Calculated degree of spin polarisation near the Fermi level and net spin moment per atom of crystals that contain iron

Consider the following 13 crystals that contain iron. Their degree of spin polarisation near the Fermi level and net spin moment per atom were calculated using GPAW 26.7.0 at the MS2 level, and the results are given in the table. It should be borne in mind that the atomic positions and cell shapes come from a prior relaxation with PBEsol.

\begin{tabular}{lrr}
\hline
crystal & degree of spin polarisation (\%) & net moment per atom (μB) \\
\hline
FeSn (P6/mmm) & 4.50 & 0.98 \\
FePb (P6/mmm) & 7.95 & 1.20 \\
FeCoNiPt (Pmmm) & 8.55 & 1.48 \\
Fe2B (I4/mcm) & 12.87 & 1.39 \\
FeCoPdPt (Pmmm) & 12.97 & 1.45 \\
GaFe3 (Cu3Au type) & 17.42 & 1.73 \\
Fe2NiSi (F-43m) & 23.07 & 1.26 \\
FeSi (P6/mmm) & 43.12 & 0.67 \\
FeCo2 (P-3m1) & 53.23 & 1.99 \\
Fe2CoNi (P-6m2) & 66.60 & 1.87 \\
AlFe (CsCl type) & 71.56 & 0.28 \\
Fe3Pd (Cu3Au type) & 72.06 & 2.18 \\
Fe3Si (Fm-3m) & 74.64 & 1.00 \\
\hline
\end{tabular}

Looking down the net spin moment per atom column, the values run from 0.28 μB for AlFe up to 2.18 μB for Fe3Pd. The degree of spin polarisation near the Fermi level does not follow the net spin moment per atom in any obvious way here.